Crystals that contain zirconium, computed density, formation energy and volume per atom

The table lists density, formation energy and volume per atom for 9 crystals that contain zirconium, calculated with MACE-MPA-0 in MACE.

```
crystal	density (g/cm³)	formation energy (eV/atom)	volume per atom (Å³)
ZrW5N6 (C2/m)	13.783	-0.3114	11.0
Zr3HfO8 (C2/m)	7.105	-3.5040	11.3
Zr3RuN4 (I4/mmm)	7.718	-1.2324	11.6
Zr2Mn3Fe3N2 (P-4m2)	7.702	-0.3174	11.7
ZrHf2SnO8 (P1)	7.994	-3.1649	12.0
Ba2ZrPbO6 (I4/m)	7.008	-2.6259	15.9
Zr3Ti2Si3 (P6_3/mcm)	5.373	-0.8472	17.5
Zr4O (Pm-3m)	6.672	-1.1303	19.0
Zr2Si (I4/mcm)	6.024	-0.7834	19.3
```

A larger volume per atom generally goes with a lower density, though not in every case. ZrHf2SnO8 and Zr3HfO8 go against this tendency. ZrHf2SnO8 has the larger volume per atom (12.0 Å³ against 11.3 Å³), yet its density is higher: 7.994 g/cm³ against 7.105 g/cm³. Density is mean atomic mass divided by volume per atom. For ZrHf2SnO8 the volume per atom is larger than for Zr3HfO8, but the mean atomic mass is higher too, 57.91 u against 48.35 u. The heavier atoms make ZrHf2SnO8 the denser of the two. Volume per atom ranges from 11.0 Å³ for ZrW5N6 to 19.3 Å³ for Zr2Si. For the 3 crystals that contain nitrogen, the mean volume per atom comes to 11.4 Å³. The other crystals give 15.8 Å³. These calculations do not show whether every one of these crystals can be made. Some exist only on paper.